Calculated surface energy and mean nearest-neighbour distance of films that contain scandium

We calculated the surface energy and mean nearest-neighbour distance of 12 films that contain scandium with rigid-ion Morse, using LAMMPS 22 Jul 2025, and collected the results in the table.

```json
[
  {"crystal": "Sc2O3(0001)", "crystal structure": "R-3c", "film": "7.2 Å", "surface energy (J/m²)": 3.143, "mean nearest-neighbour distance (Å)": 2.0094},
  {"crystal": "Sc2TiSiO7(010)", "crystal structure": "Cm", "film": "13.1 Å", "surface energy (J/m²)": 1.512, "mean nearest-neighbour distance (Å)": 1.7537},
  {"crystal": "ScZnAlO4(11-20)", "crystal structure": "R3m", "film": "8.0 Å", "surface energy (J/m²)": 1.676, "mean nearest-neighbour distance (Å)": 1.8863},
  {"crystal": "ScAlO3(11-20)", "crystal structure": "R-3", "film": "7.6 Å", "surface energy (J/m²)": 2.054, "mean nearest-neighbour distance (Å)": 1.8518},
  {"crystal": "Sc2Si2O7(110)", "crystal structure": "C2/m", "film": "15.1 Å", "surface energy (J/m²)": 1.174, "mean nearest-neighbour distance (Å)": 1.6921},
  {"crystal": "CuScO2(11-20)", "crystal structure": "R-3m", "film": "4.8 Å", "surface energy (J/m²)": 1.231, "mean nearest-neighbour distance (Å)": 1.8901},
  {"crystal": "GdScO3(100)", "crystal structure": "Pnma", "film": "11.5 Å", "surface energy (J/m²)": 1.432, "mean nearest-neighbour distance (Å)": 2.1229},
  {"crystal": "ScAlMgO4(11-20)", "crystal structure": "R3m", "film": "8.1 Å", "surface energy (J/m²)": 1.645, "mean nearest-neighbour distance (Å)": 1.8955},
  {"crystal": "Ba3Sc2O6(101)", "crystal structure": "I4/mmm", "film": "12.1 Å", "surface energy (J/m²)": 0.876, "mean nearest-neighbour distance (Å)": 2.2399},
  {"crystal": "Sc2SnO5(001)", "crystal structure": "Cmcm", "film": "15.7 Å", "surface energy (J/m²)": 1.382, "mean nearest-neighbour distance (Å)": 2.0141},
  {"crystal": "ScAl3O6(10-10)", "crystal structure": "P-3m1", "film": "8.2 Å", "surface energy (J/m²)": 1.924, "mean nearest-neighbour distance (Å)": 1.8363},
  {"crystal": "ScAlCu2O4(11-20)", "crystal structure": "P-3m1", "film": "7.5 Å", "surface energy (J/m²)": 1.094, "mean nearest-neighbour distance (Å)": 1.8799}
]
```

The mean nearest-neighbour distance ranges from 1.6921 Å for Sc2Si2O7(110) up to 2.2399 Å for Ba3Sc2O6(101). Knowing the surface energy of a crystal here tells you little about its mean nearest-neighbour distance.